**Ionisation energy, minimum direct gap and electron affinity for a set of films that contain aluminium**

The table below lists the calculated ionisation energy, minimum direct gap and electron affinity of 13 films that contain aluminium. All values were obtained with PBE in GPAW 26.7.0. These calculations start from structures that had previously been relaxed with r2SCAN.

```
crystal           crystal structure                    film  ionisation energy (eV)  minimum direct gap (eV)  electron affinity (eV)
Al4GaAs5(010)                    Cm                   6.0 Å                    5.32                      0.6                    4.93
Al2InAs3(11-20)                P3m1                   6.2 Å                    5.26                      0.6                    4.75
AlInSbP(11-20)                  R3m                   6.4 Å                    5.10                      0.6                    4.63
AlAgO2(010)                  Pna2_1                   3.4 Å                    6.07                      1.6                    4.46
InAlN2(010)                  Pna2_1                  10.0 Å                    5.45                      1.3                    4.19
AlSb(110)                         –  9 Å, Sb at the surface                    4.88                      1.3                    4.08
AlGaInAs3(11-20)               P3m1                   8.2 Å                    4.99                      1.4                    3.78
GaAlSb2(010)                 Pmc2_1                  15.0 Å                    4.46                      0.8                    3.76
AlGaBAs3(11-20)                P3m1                   3.8 Å                    5.31                      1.7                    3.64
AlInP2(100)                  Pmn2_1                   8.0 Å                    5.55                      2.1                    3.59
AlGaIn2P4(010)                   Cm                   4.0 Å                    5.52                      2.2                    3.49
Al2GaAs3(11-20)                P3m1                   4.0 Å                    5.38                      2.1                    3.48
AlN(110)                zinc blende                   7.8 Å                    5.40                      2.7                    3.03
```

The 3 crystals that contain antimony have a mean minimum direct gap of 0.9 eV, the others one of 1.6 eV. The minimum direct gap and the electron affinity tend to move in opposite directions: a larger minimum direct gap usually comes with a smaller electron affinity. Not every pair follows the rule. For AlAgO2(010) the minimum direct gap is 1.6 eV and for GaAlSb2(010) it is 0.8 eV, yet the electron affinity of AlAgO2(010) (4.46 eV) is larger than that of GaAlSb2(010) (3.76 eV).